This table collects calculated values for 7 crystals of space group Imm2. The properties shown are formation energy and volume per atom, and every value comes from PBE calculations in SIESTA 5.4.2.

```
crystal	formation energy (eV/atom)	volume per atom (Å³)
Ga3Sb2P	-0.216	27.02
Al3Sb2P	-0.291	26.97
In5AsP4	-0.232	27.38
Ga3AsP2	-0.394	22.25
Co2Ni2RuSi10	-0.368	13.61
In3Sb2P	-0.138	33.26
Al5SbP4	-0.521	22.75
```

As a rule, crystals with a larger volume per atom also have a higher formation energy, though the rule does not hold in every case. We can see an exception when we compare Al5SbP4 with Co2Ni2RuSi10. Al5SbP4 has the larger volume per atom (22.75 Å³ against 13.61 Å³), and yet its formation energy of -0.521 eV/atom is lower than the -0.368 eV/atom of Co2Ni2RuSi10. Among these crystals, the formation energy is highest for In3Sb2P, where it reaches -0.138 eV/atom. It is lowest for Al5SbP4, at -0.521 eV/atom. Consider the series Al3Sb2P -0.291 eV/atom, Ga3Sb2P -0.216 eV/atom, In3Sb2P -0.138 eV/atom. Only one element changes here, each time to the next one down the same group, and the formation energy goes up at each step. Measured volumes are usually slightly smaller than those from PBE, so the densities from PBE tend to be slightly too low.